## Crystals that contain potassium: calculated minimum direct gap and effective electron mass

The table lists the minimum direct gap and effective electron mass of 10 crystals that contain potassium, calculated with r2SCAN in the unnamed plane-wave code.

```
crystal             minimum direct gap (eV)  electron mass (mₑ)
K2SiI5Br (I4mm)                       0.496                0.29
KLaHf2Se6 (P4/mmm)                    0.919                0.25
RbKNb2O6 (P4/mmm)                     1.939                0.42
KScZr2O6 (P4/mmm)                     2.355                0.94
K2GaInS4 (I-4)                        2.736                0.37
KZr2BiO6 (I-42m)                      2.867                0.48
K3As5O9 (P31m)                        3.555                0.66
K4HfCO6 (Imm2)                        3.965                0.57
K2WO4 (C2/m)                          5.436                0.59
KAsF6 (R-3)                           6.536                0.89
```

The minimum direct gap ranges from 0.496 eV for K2SiI5Br to 6.536 eV for KAsF6. Most crystals with a larger minimum direct gap also show a larger effective electron mass, although the pattern is not strict. Against this tendency, K4HfCO6 combines a larger minimum direct gap than KScZr2O6 (3.965 eV against 2.355 eV) with an effective electron mass that is smaller (0.57 mₑ against 0.94 mₑ).